**Density, elastic constant C12, shear modulus and formation energy of crystals of space group P-3m1**

Here the density, elastic constant C12, shear modulus and formation energy of 8 crystals of space group P-3m1 are shown. Each value was calculated in SevenNet 0.13.0, with SevenNet-0 as the method.

| crystal | density (g/cm³) | C12 (GPa) | shear modulus (GPa) | formation energy (eV/atom) |
|---|---|---|---|---|
| Sc3C2Br | 4.217 | 74.3 | 47.0 | -1.0117 |
| Sc3C2I | 4.731 | 75.8 | 57.0 | -0.8493 |
| NiAgSn2 | 8.186 | 77.3 | 21.3 | -0.1342 |
| Sc3C2Cl | 3.676 | 83.8 | 65.6 | -1.1207 |
| AlCoRh2 | 9.223 | 116.2 | 26.4 | -0.2717 |
| LaLuSc2O6 | 5.811 | 124.3 | 59.1 | -3.5483 |
| Zr2HfCN2 | 8.956 | 171.6 | 110.7 | -1.5101 |
| TaNb2C3 | 9.794 | 192.8 | 132.8 | -0.5694 |

It can be seen that density and elastic constant C12 mostly rise together: the crystals with a higher density usually have a higher elastic constant C12. Not all crystals follow the trend, as Sc3C2I and Sc3C2Cl show. The density is higher for Sc3C2I (4.731 g/cm³ versus 3.676 g/cm³), but the elastic constant C12 of Sc3C2I, 75.8 GPa, is lower than that of Sc3C2Cl, 83.8 GPa. If only the 4 crystals that contain scandium are considered, a mean elastic constant C12 of 89.5 GPa is obtained, compared with 139.5 GPa for the remaining crystals.